## Formation energy and minimum direct gap computed for crystals that contain scandium

Listed below are the formation energy and minimum direct gap of 15 crystals that contain scandium, as calculated using PBE and the CP2K 2026.2 code.

```
crystal,formation energy (eV/atom),minimum direct gap (eV)
La3Sc2InN6 (P3m1),-1.1133,0.6
Y2ScAlN4 (R3m),-1.5113,1.2
ScZn3InO6 (R3m),-1.8769,1.3
Sc3GaN4 (Pm),-1.3902,1.4
ScInN2 (C2),-0.7919,1.7
Sc2InBN4 (R-3m),-0.4428,1.8
KScTi2O6 (P4/mmm),-2.7958,1.8
LuScAl2O6 (P3m1),-3.0412,2.5
ScTa2AlO8 (Imm2),-3.0560,2.7
ScAlGa2N4 (P-42m),-0.9225,2.7
ScGaO3 (Cm),-2.6014,2.8
LaScO3 (P-3m1),-3.2548,3.0
LuScAl2O6 (Pmma),-3.1933,3.7
Y2ScNbO7 (Cm),-3.3063,4.3
Sc2HfSiO7 (Cm),-3.3050,4.5
```

The data indicate an inverse tendency: where the minimum direct gap is larger, the formation energy is mostly lower. Not all crystals follow this pattern. The minimum direct gap is larger for Sc2InBN4 (1.8 eV) than for Y2ScAlN4 (1.2 eV), whereas the formation energy of Sc2InBN4 (−0.4428 eV/atom) is higher than that of Y2ScAlN4 (−1.5113 eV/atom). The minimum direct gap is largest for Sc2HfSiO7 (4.5 eV) and smallest for La3Sc2InN6 (0.6 eV). Those 4 crystals that contain indium show a mean minimum direct gap of 1.4 eV, whereas the others show 2.8 eV.